# The band gaps of crystals of three elements

In this section we look at 11 crystals of three elements, whose band gaps were calculated with CAM-B3LYP in VASP and are given in the table below. The geometries entering these calculations come from a prior relaxation with r2SCAN. The column for the mean atomic mass requires no calculation, as it is given by the formula of each crystal.

| crystal | band gap (eV) | mean atomic mass (u) |
|---|---|---|
| BaTiO3 (P2_1/m) | 8.848 | 46.64 |
| AlGa3Sb4 (P-43m) | 3.056 | 90.40 |
| Cd5HgTe6 (P31m) | 3.615 | 127.35 |
| Cd2HgTe3 (Cmc2_1) | 3.341 | 134.70 |
| Ti2N2O (I4/mmm) | 4.669 | 27.95 |
| Al6C3N2 (R-3m) | 4.414 | 20.54 |
| PbTiO3 (P2_1/m) | 7.232 | 60.61 |
| TiSnO3 (P2_1/m) | 6.203 | 42.91 |
| ZnCd5O6 (P31m) | 4.105 | 60.29 |
| Bi2SeO2 (I4/mmm) | 3.747 | 105.79 |
| YAgTe2 (P3m1) | 4.323 | 112.99 |

The table suggests that the mean atomic mass generally runs against the band gap: crystals whose band gap is larger mostly have a mean atomic mass that is lower. The tendency does not hold for BaTiO3 and Al6C3N2. With a larger band gap (8.848 eV against 4.414 eV), BaTiO3 still has a higher mean atomic mass (46.64 u against 20.54 u).

The band gap ranges from 3.056 eV for AlGa3Sb4 up to 8.848 eV for BaTiO3. Splitting the table into the 4 crystals that contain titanium and those that do not, we find mean values of the band gap of 6.738 eV and 3.800 eV respectively.